**Calculated mean nearest-neighbour distance and Fermi velocity for crystals of three elements**

Calculated mean nearest-neighbour distance and Fermi velocity for 7 crystals of three elements are tabulated here. Method: PBE+D3(BJ), program: Quantum ESPRESSO 7.5.

| crystal | mean nearest-neighbour distance (Å) | mean Fermi velocity (×10⁵ m/s) |
|---|---|---|
| SnSbF (P-6m2) | 2.7946 | 7.0 |
| AlSbP2 (P-4m2) | 2.4407 | 5.2 |
| GaAuO2 (P4mm) | 2.0651 | 2.2 |
| NaAlTe2 (Amm2) | 2.7630 | 6.3 |
| Al2SbP (R-3m) | 2.6008 | 8.8 |
| HgBiO2 (R-3m) | 2.2984 | 3.3 |
| GaHgO2 (P4mm) | 2.0667 | 4.2 |

As a rule, though not without exceptions, a crystal with a higher Fermi velocity also has a larger mean nearest-neighbour distance. Not every pair follows this. For Al2SbP the Fermi velocity is 8.8 ×10⁵ m/s, for SnSbF it is 7.0 ×10⁵ m/s, yet the mean nearest-neighbour distance of Al2SbP, at 2.6008 Å, is smaller than the 2.7946 Å of SnSbF.

Of all entries, Al2SbP has the highest Fermi velocity at 8.8 ×10⁵ m/s, while GaAuO2 has the lowest at 2.2 ×10⁵ m/s. Averaged over the 3 crystals that contain oxygen, the Fermi velocity is 3.2 ×10⁵ m/s, against 6.8 ×10⁵ m/s for the remaining ones.